Quasiparticle mass enhancement, maximum lasting d-shell moment and maximum instantaneous d-shell moment across crystals of two elements

w2dynamics 1.1.5 on the bands of Quantum ESPRESSO 7.5 calculations with PBEsol+DMFT gave the quasiparticle mass enhancement, maximum lasting d-shell moment and maximum instantaneous d-shell moment of the 8 crystals of two elements set out in the table. Before these calculations, all structures were relaxed with r2SCAN. DMFT describes the paramagnet at 600 K. Unlike the other columns, the mean atomic mass is not a computed quantity but follows from the formula.

```
crystal             mass enhancement  max. lasting moment of a d shell (μB)  mean atomic mass (u)  max. instantaneous moment of a d shell (μB)
Ni2B (I4/mcm)                    1.4                                    0.1                  42.7                                        1.040
CoCu8 (I4/mmm)                   3.2                                    1.3                  63.0                                        1.682
PtRh (P4/nmm)                    1.2                                    0.2                 149.0                                        1.310
CoNi3 (Cu3Au type)               3.2                                    1.4                  58.8                                        1.799
Pd2B (I4/mcm)                    1.0                                    0.0                  74.5                                        0.811
TiS (NiAs type)                  1.3                                    0.2                  40.0                                        1.621
CoCu (CsCl type)                 3.4                                    1.2                  61.2                                        1.703
NbPd (P4/nmm)                    1.1                                    0.1                  99.7                                        1.760
```

Where the quasiparticle mass enhancement is larger, the maximum lasting d-shell moment is mostly larger as well, though not in every case. Ni2B goes against this: its quasiparticle mass enhancement is larger than that of PtRh (1.4 against 1.2), yet its maximum lasting d-shell moment is smaller (0.1 μB against 0.2 μB). For maximum lasting d-shell moment, the extremes are CoNi3 at 1.4 μB and Pd2B at 0.0 μB, the former being the largest and the latter the smallest in the set.